Here we collect calculated bulk modulus, minimum optical phonon frequency, Poisson's ratio and shear modulus for 6 crystals that contain oxygen. The calculations used r2SCAN and were run in the unnamed code.

```json
[
  {"crystal": "K4TaSbO6", "structure": "P3", "bulk modulus (GPa)": 44.58, "min. optical phonon at Γ (cm⁻¹)": 60.68, "Poisson's ratio": 0.3574, "shear modulus (GPa)": 14},
  {"crystal": "HfTi2Pb3O9", "structure": "Cm", "bulk modulus (GPa)": 98.42, "min. optical phonon at Γ (cm⁻¹)": 39.58, "Poisson's ratio": 0.3061, "shear modulus (GPa)": 44},
  {"crystal": "NaTi2BiO6", "structure": "P4mm", "bulk modulus (GPa)": 73.50, "min. optical phonon at Γ (cm⁻¹)": 85.29, "Poisson's ratio": 0.2980, "shear modulus (GPa)": 34},
  {"crystal": "ReO3", "structure": "ReO3 type", "bulk modulus (GPa)": 265.84, "min. optical phonon at Γ (cm⁻¹)": 358.94, "Poisson's ratio": 0.2764, "shear modulus (GPa)": 140},
  {"crystal": "Li2NiO2", "structure": "Immm", "bulk modulus (GPa)": 109.32, "min. optical phonon at Γ (cm⁻¹)": 281.92, "Poisson's ratio": 0.2746, "shear modulus (GPa)": 58},
  {"crystal": "HfGeO4", "structure": "P-42_1m", "bulk modulus (GPa)": 231.05, "min. optical phonon at Γ (cm⁻¹)": 93.99, "Poisson's ratio": 0.2742, "shear modulus (GPa)": 123}
]
```

Crystals with a higher shear modulus mostly have a higher minimum optical phonon frequency as well, though this is a tendency and not a strict rule. Compare HfTi2Pb3O9 with K4TaSbO6. Although HfTi2Pb3O9 has the higher shear modulus (44 GPa versus 14 GPa), its minimum optical phonon frequency of 39.58 cm⁻¹ is lower than the 60.68 cm⁻¹ of K4TaSbO6. Looking at the minimum optical phonon frequency column, the largest value is 358.94 cm⁻¹ for ReO3 and the smallest is 39.58 cm⁻¹ for HfTi2Pb3O9. A word of caution: calculations like these cannot show whether all of these crystals can be made, and a few of them exist only on paper.